The maximum atomic spin moment and maximum shift of a host atom shown below were not measured but calculated, with PBE in VASP, for 17 point defects in crystals that contain vanadium.

```
crystal    crystal structure                                              defect  max. spin moment of an atom (μB)  max. shift of a host atom (Å)
V4GeS8                 F-43m                         V vacancy, cell of 25 atoms                             1.148                           0.12
VInSi2O8               I-4m2    V-on-Si antisite (site 1 of 2), cell of 36 atoms                             0.440                           0.08
HfVH4                   R-3m          H vacancy (10-fold site), cell of 23 atoms                             0.952                           0.06
VO2                 P4_2/mnm                    H interstitial, cell of 25 atoms                             1.206                           0.21
VNiSi           half-Heusler                         V vacancy, cell of 23 atoms                             0.308                           0.07
V3Bi3N8                   Pm                    V interstitial, cell of 29 atoms                             0.395                           1.96
LuVFeO4                  R3m  O vacancy (next to 3 Lu and 1 V), cell of 27 atoms                             3.579                           0.16
MgVPBr                P4/mmm                         P vacancy, cell of 31 atoms                             2.620                           0.49
LiMgVO4                 Cmcm                 Mg-on-Li antisite, cell of 28 atoms                             0.713                           0.12
TaVO4                   Cmmm                  V-on-Ta antisite, cell of 24 atoms                             1.661                           0.11
TiVO4                   Cmmm  O vacancy (next to 1 Ti and 2 V), cell of 23 atoms                             1.345                           0.41
V6Ni16Si7              Fm-3m   Ni-on-Si antisite (site 2 of 2), cell of 29 atoms                             0.777                           0.05
Ta2VO6              P4_2/mnm                         V vacancy, cell of 35 atoms                             2.041                           0.15
VCo2MoSi2              P-4m2                  Co-on-V antisite, cell of 24 atoms                             1.734                           0.10
Li2VAlO4                P2/m                    H interstitial, cell of 33 atoms                             2.054                           0.35
Rb4VS4                 P-43m                         V vacancy, cell of 35 atoms                             0.126                           0.85
TaVRe2O8                Cmmm                        Re vacancy, cell of 23 atoms                             1.298                           0.27
```

Knowing the maximum shift of a host atom of a crystal in this table does not tell us much about its maximum atomic spin moment, since the two show no clear relation here. Reading down the column, we find that the maximum shift of a host atom is largest for the V interstitial in V3Bi3N8, at 1.96 Å, and smallest for the Ni-on-Si antisite in V6Ni16Si7, at 0.05 Å.